**Table of minimum optical phonon frequency, bulk modulus, longitudinal speed of sound and elastic constant C44 for crystals of four elements**

The table listed the minimum optical phonon frequency, bulk modulus, longitudinal speed of sound and elastic constant C44 of 12 crystals of four elements, calculated with MACE-MPA-0 in MACE.

```
crystal,structure,min. optical phonon at Γ (cm⁻¹),bulk modulus (GPa),longitudinal speed of sound (km/s),C44 (GPa)
MnFeBi2O6,R-3,100.8,105.0,4.48,44.0
LaGdSO2,P3m1,97.8,104.1,5.23,62.6
Zr3Al3Cu2Pt,P-62m,94.3,114.8,5.09,74.6
ZrVSiN,R3m,91.4,124.5,5.57,50.5
Nb2WCN2,P-6m2,84.8,300.2,6.50,85.1
HfCr5CN5,P3m1,72.8,251.7,7.16,130.1
Ta2VSiC2,I4mm,68.7,235.9,6.11,66.8
Ta2CuHgO6,R32,59.9,135.5,4.57,44.5
ScAgSO,P3m1,52.7,71.3,4.51,11.1
Ni5Ru2Si2Ge2,P3m1,44.9,167.7,5.19,24.0
Al8Bi3Sb3P2,P3m1,21.5,55.7,4.25,20.5
HfCo6Si2Ge4,P-6m2,-45.6,183.1,5.94,75.2
```

Of the crystals listed, Nb2WCN2 had the highest bulk modulus, 300.2 GPa, and Al8Bi3Sb3P2 had the lowest bulk modulus, 55.7 GPa. A higher bulk modulus mostly went together with a higher longitudinal speed of sound.

An exception was Ta2CuHgO6: its bulk modulus of 135.5 GPa was higher than the 104.1 GPa of LaGdSO2, yet its longitudinal speed of sound, 4.57 km/s, was lower than that of LaGdSO2, 5.23 km/s. The 3 crystals that contain carbon had a mean bulk modulus of 262.6 GPa, the others a mean of 118.0 GPa. The phonon frequencies in the table were recorded with imaginary values shown as negative ones. Any such value indicated that the structure was unstable in this form.